Calculated longitudinal speed of sound, formation energy and Young's modulus of crystals that contain thallium

Shown below are 13 crystals that contain thallium with their longitudinal speed of sound, formation energy and Young's modulus. All values were calculated with PBEsol using GPAW.

| crystal | structure | longitudinal speed of sound (km/s) | formation energy (eV/atom) | Young's modulus (GPa) |
|---|---|---|---|---|
| Y3TlC | Pm-3m | 5.0 | -0.578 | 162.34 |
| AlTlAsP | P3m1 | 4.3 | -0.110 | 76.93 |
| NaTlSe2 | R-3m | 3.1 | -0.518 | 45.67 |
| AlTlSe2 | I4/mcm | 3.0 | -0.700 | 43.86 |
| AlGaTl2Se4 | I-42m | 2.9 | -0.615 | 43.54 |
| GaTlSe2 | I4/mcm | 2.8 | -0.532 | 42.69 |
| AlInTl2Se4 | I-42m | 2.8 | -0.591 | 39.73 |
| LaTlHg2 | Heusler | 2.6 | -0.479 | 39.51 |
| NaGa2TlTe4 | I422 | 2.7 | -0.458 | 39.36 |
| Na2Tl | P6/mmm | 2.3 | -0.074 | 19.42 |
| KTlI2 | P-3m1 | 2.1 | -1.171 | 15.34 |
| CsTlP2S6 | Imm2 | 2.1 | -0.525 | 12.49 |
| Tl4SnS4 | P-43m | 2.2 | -0.287 | 11.18 |

The formation energy does not follow the Young's modulus in any clear way for these crystals. Of the crystals in the table, Na2Tl has the highest formation energy at -0.074 eV/atom, and KTlI2 has the lowest, at -1.171 eV/atom.